### Films with (11-20) faces: band gap and ionisation energy

Listed here are 21 films with (11-20) faces together with their band gap and ionisation energy. The values come from PBE+D3(BJ) calculations run in SIESTA. The crystal structures had been relaxed with PBEsol before these calculations.

| crystal | crystal structure | film | band gap (eV) | ionisation energy (eV) |
|---|---|---|---|---|
| Cs2SnF6(11-20) | P-3m1 | 6.3 Å | 5.52 | 7.38 |
| Na3I2Br(11-20) | P-6m2 | 4.3 Å | 4.50 | 6.32 |
| Mg3ZnSe4(11-20) | R-3m | 3.8 Å | 3.04 | 6.23 |
| MgZnSeS(11-20) | R3m | 4.0 Å | 3.07 | 6.12 |
| LiAlO2(11-20) | R-3m | 11.2 Å | 3.68 | 5.83 |
| Be2CdHgS4(11-20) | P3m1 | 7.5 Å | 2.06 | 5.65 |
| Ga2AsP(11-20) | P3m1 | 3.9 Å | 1.93 | 5.55 |
| Cd2AsBr(11-20) | P3m1 | 4.4 Å | 2.09 | 5.48 |
| GaInN2(11-20) | P3m1 | 6.7 Å | 1.03 | 5.37 |
| Al2GaIn2As5(11-20) | R3m | 4.1 Å | 1.78 | 5.27 |
| HgCdTe2(11-20) | P3m1 | 4.6 Å | 2.31 | 5.27 |
| MgZnO2(11-20) | R3m | 9.7 Å | 2.04 | 5.23 |
| Ga2InP3(11-20) | P3m1 | 7.9 Å | 1.29 | 5.17 |
| In2AsP(11-20) | R3m | 4.2 Å | 1.74 | 5.16 |
| GaAlAs2(11-20) | P3m1 | 12.0 Å | 1.23 | 5.13 |
| CdHg4Te4Se(11-20) | R3m | 6.8 Å | 1.24 | 4.92 |
| Al4Ga2Sb3As3(11-20) | – | 9 Å, As at the surface | 0.85 | 4.83 |
| Al2Ga3Sb2As3(11-20) | R3m | 8.3 Å | 0.87 | 4.78 |
| Al5Sb4As(11-20) | R3m | 8.6 Å | 0.77 | 4.77 |
| Al2GaSb3(11-20) | – | 9 Å, Sb at the surface | 0.70 | 4.60 |
| GaN(11-20) | R-3m | 9.4 Å | 0.59 | 4.21 |

Among these crystals, Cs2SnF6(11-20) has the highest ionisation energy (7.38 eV) and GaN(11-20) the lowest (4.21 eV). In most cases, a crystal whose ionisation energy is higher also has a larger band gap. The trend does not hold for GaInN2(11-20) and In2AsP(11-20). Although GaInN2(11-20) has a higher ionisation energy (5.37 eV versus 5.16 eV), its band gap is smaller, at 1.03 eV compared with 1.74 eV. On average, the ionisation energy is 4.75 eV for the 4 crystals that contain antimony, and 5.55 eV for the rest.